**Table of shear modulus, bulk modulus, mean nearest-neighbour distance and lattice parameter b for crystals of space group P1 that contain oxygen**

The table below lists the shear modulus, bulk modulus, mean nearest-neighbour distance and lattice parameter b of 7 crystals of space group P1 that contain oxygen, all calculated with SevenNet-0+D3(BJ) in SevenNet.

| crystal | shear modulus (GPa) | bulk modulus (GPa) | mean nearest-neighbour distance (Å) | b (Å) |
|---|---|---|---|---|
| YScSiGeO7 | 49 | 127.35 | 1.774 | 5.511 |
| Ta5NbO15 | 53 | 124.32 | 1.940 | 7.195 |
| ZnBe2Cd3O6 | 35 | 121.59 | 1.825 | 5.649 |
| TaNb5O15 | 44 | 103.06 | 1.930 | 7.242 |
| SiGe3N4O2 | 60 | 77.24 | 1.739 | 5.415 |
| Li4Si3GeO10 | 41 | 73.81 | 1.702 | 5.847 |
| Ti2Si3SnO12 | 17 | 18.65 | 1.688 | 5.766 |

As a rule, though not a strict one, the mean nearest-neighbour distance increases along with the bulk modulus. The trend does not hold for YScSiGeO7 and TaNb5O15. Although the bulk modulus of YScSiGeO7 is higher (127.35 GPa versus 103.06 GPa), its mean nearest-neighbour distance (1.774 Å) is smaller than that of TaNb5O15 (1.930 Å). The mean nearest-neighbour distance is largest for Ta5NbO15 (1.940 Å) and smallest for Ti2Si3SnO12 (1.688 Å).